We calculated the work function, density of states near the Fermi level and surface energy of 18 films that contain copper with PBE, using SIESTA 5.4.2. The results are listed below.

```
crystal          crystal structure    film  work function (eV)  DOS within 0.2 eV of the Fermi level (states/eV per atom)  surface energy (J/m²)
AlCoCu(100)                   I4mm   4.3 Å               3.912                                                        1.4                  2.348
Al2Cu(101)                  I4/mcm   5.7 Å               4.251                                                        0.3                  1.263
In8CuAu(010)                  C222   6.0 Å               3.873                                                        0.5                  0.429
LiCuPb(11-20)             P6_3/mmc   9.3 Å               3.877                                                        0.5                  0.720
CuAu3Sn4(100)                 C2/m   5.5 Å               4.264                                                        0.4                  0.874
NiCu(11-20)                   R-3m   7.5 Å               4.207                                                        1.0                  2.308
TiNiCu(110)                   I4mm  11.1 Å               4.240                                                        0.6                  1.958
CuAuSnBi(11-20)               P3m1   4.4 Å               4.179                                                        0.4                  0.619
MnCu(11-20)                   R-3m   5.1 Å               3.657                                                        0.8                  1.794
AlCu(100)                     C2/m  15.9 Å               3.765                                                        0.2                  1.698
Cu2AuPdSn2(100)               I4mm   4.0 Å               4.165                                                        0.5                  1.041
CoNiCuIr(110)                 Pmm2   8.5 Å               4.920                                                        1.2                  2.255
Ni2Cu5(11-20)                 R-3m   6.3 Å               4.295                                                        0.7                  2.132
Zr2CuOs(110)                P4/mmm   9.2 Å               3.396                                                        0.8                  1.821
MnAlInCu(110)                 P4mm   4.2 Å               4.043                                                        0.6                  1.117
MnAlCoCu(110)                 P4mm   6.3 Å               4.415                                                        0.6                  1.834
Cu3Pt(111)              Cu3Au type   8.6 Å               5.018                                                        0.4                  1.659
Zn2NiCu(110)                P4/mmm   3.8 Å               3.826                                                        0.5                  1.825
```

- AlCoCu(100) has the highest surface energy in the table, 2.348 J/m², and In8CuAu(010) has the lowest surface energy, 0.429 J/m².
- Crystals with a higher surface energy mostly have a higher density of states near the Fermi level as well.
- AlCu(100) and In8CuAu(010) go against this tendency. AlCu(100) has the higher surface energy (1.698 J/m² against 0.429 J/m²), yet its density of states near the Fermi level is lower: 0.2 states/eV per atom against 0.5 states/eV per atom.